**Calculated mean nearest-neighbour distance and formation energy for crystals of 5 elements**

This table covers 8 crystals of 5 elements. For each, the mean nearest-neighbour distance and formation energy were computed with LDA. SIESTA 5.4.2 was used.

```
crystal        structure  mean nearest-neighbour distance (Å)  formation energy (eV/atom)
Bi3Sb3Te6Se2S         Cm                                 2.98                     -0.2644
Al2In6Sb2As5P       Imm2                                 2.54                     -0.2263
HfZnGeSnO6            R3                                 2.04                     -2.2796
VWMo2SeO7             Cm                                 2.02                     -2.1441
YSc3In2P3N3         C2/m                                 2.20                     -1.0707
Sr2CaCu2Bi2O8     I4/mmm                                 2.14                     -2.1068
ZrHfV2Si2Ge2        Pmm2                                 2.62                     -0.3629
Na2HgSnSe3S           Cm                                 2.61                     -0.6609
```

Crystals with a higher formation energy mostly have a larger mean nearest-neighbour distance as well. This is a tendency, not a strict rule. Against this tendency, the mean nearest-neighbour distance of Al2In6Sb2As5P (2.54 Å) is smaller than that of ZrHfV2Si2Ge2 (2.62 Å), although Al2In6Sb2As5P has a higher formation energy (-0.2263 eV/atom against -0.3629 eV/atom). The formation energy ranges from -2.2796 eV/atom for HfZnGeSnO6 to -0.2263 eV/atom for Al2In6Sb2As5P.